The table covers 11 crystals that contain yttrium. For each one it lists the Young's modulus, density, bulk modulus and mean nearest-neighbour distance, as calculated in UPET with PET-OMAD-S.

```
crystal    structure  Young's modulus (GPa)  density (g/cm³)  bulk modulus (GPa)  mean nearest-neighbour distance (Å)
YVS4        I4_1/amd                  47.74             3.18                57.5                                2.236
YTaSe4          P2/c                  61.71             6.70                64.6                                2.558
CsYAl8          C2/m                  68.07             3.33                54.2                                2.760
LaYV2O8        I-4m2                 115.54             4.45               113.7                                1.823
YGa3In2N6       P31m                 135.87             6.14               140.9                                2.002
YIn2BN4       I4/mmm                 144.42             6.62               140.0                                1.872
YInN2           R-3m                 215.45             7.20               166.5                                2.373
YIn4N5          Immm                 230.67             7.93               158.7                                2.321
YSc2In2N5       Cmcm                 274.82             6.41               177.6                                2.263
YSc2AlN4        Cmme                 344.97             4.76               193.3                                2.198
YSc4N5          Immm                 359.59             4.77               192.7                                2.235
```

- You will see that Young's modulus and bulk modulus tend to rise together: where the Young's modulus is higher, the bulk modulus is mostly higher as well.
- The tendency does not hold everywhere. Take CsYAl8 and YVS4: CsYAl8 has the higher Young's modulus, 68.07 GPa against 47.74 GPa, but its bulk modulus of 54.2 GPa is lower than the 57.5 GPa of YVS4.
- If we split the table, the 3 crystals that contain scandium average 326.46 GPa in Young's modulus, and the rest average 127.43 GPa.

Not every crystal in this list is necessarily one that can be made. Calculations like these do not decide that, and some of the crystals exist only on paper.